Calculations with LDA, carried out in Quantum ESPRESSO 7.5, provided the density, lattice parameter b and lattice parameter a of the 13 crystals of space group Pnnm given in the table.

| crystal | density (g/cm³) | b (Å) | a (Å) |
|---|---|---|---|
| RuTe2 | 8.805 | 6.3752 | 5.2593 |
| RuP2 | 6.408 | 5.8391 | 5.0773 |
| RuSe2 | 8.140 | 5.8995 | 4.8115 |
| RuAs2 | 8.498 | 6.1411 | 5.4041 |
| NiAs2 | 7.360 | 5.7160 | 4.6879 |
| WMoN2 | 13.178 | 5.6622 | 4.8743 |
| FeTe2 | 8.525 | 6.1456 | 5.1609 |
| FeB4 | 4.781 | 5.2271 | 4.4364 |
| CoSe2 | 7.495 | 5.6688 | 4.7693 |
| CoTe2 | 8.380 | 6.1747 | 5.2392 |
| FeS2 | 5.227 | 5.2952 | 4.3356 |
| OsAs2 | 11.316 | 6.1646 | 5.4010 |
| OsP2 | 9.715 | 5.8619 | 5.0719 |

Where the lattice parameter a is larger, the lattice parameter b is mostly larger too. An exception to this trend is RuAs2: its lattice parameter a is larger than that of CoTe2 (5.4041 Å vs 5.2392 Å), yet its lattice parameter b is smaller (6.1411 Å vs 6.1747 Å). A further exception is found for RuP2 and RuSe2: RuP2 has the larger lattice parameter a of the two (5.0773 Å against 4.8115 Å), yet its lattice parameter b (5.8391 Å) is smaller than that of RuSe2 (5.8995 Å). The 3 crystals that contain iron have a mean lattice parameter a of 4.6443 Å, whereas the mean for the remaining crystals is 5.0596 Å. The lattice parameter a ranges from 4.3356 Å for FeS2 to 5.4041 Å for RuAs2.